Listed below are 9 crystals of space group P-42_1m together with their band gap and density. These values were obtained from PBEsol calculations in VASP.

```
crystal     band gap (eV)  density (g/cm³)
BeTe3               0.290            5.596
AlSbO4              2.259            5.646
YNbO4               2.496            5.244
TiSiO4              1.514            4.265
MgTe3               0.421            5.160
CaBrCl              4.702            2.841
VGaO4               0.621            5.076
ZrSnO4              2.630            6.057
TiAg4Se2S2          1.075            5.819
```

The values of band gap do not follow those of density in any recognizable pattern here. For BeTe3 and AlSbO4, the density differs only slightly (5.596 g/cm³ against 5.646 g/cm³), whereas the band gap differs markedly (0.290 eV against 2.259 eV). The density ranges from 2.841 g/cm³ for CaBrCl to 6.057 g/cm³ for ZrSnO4.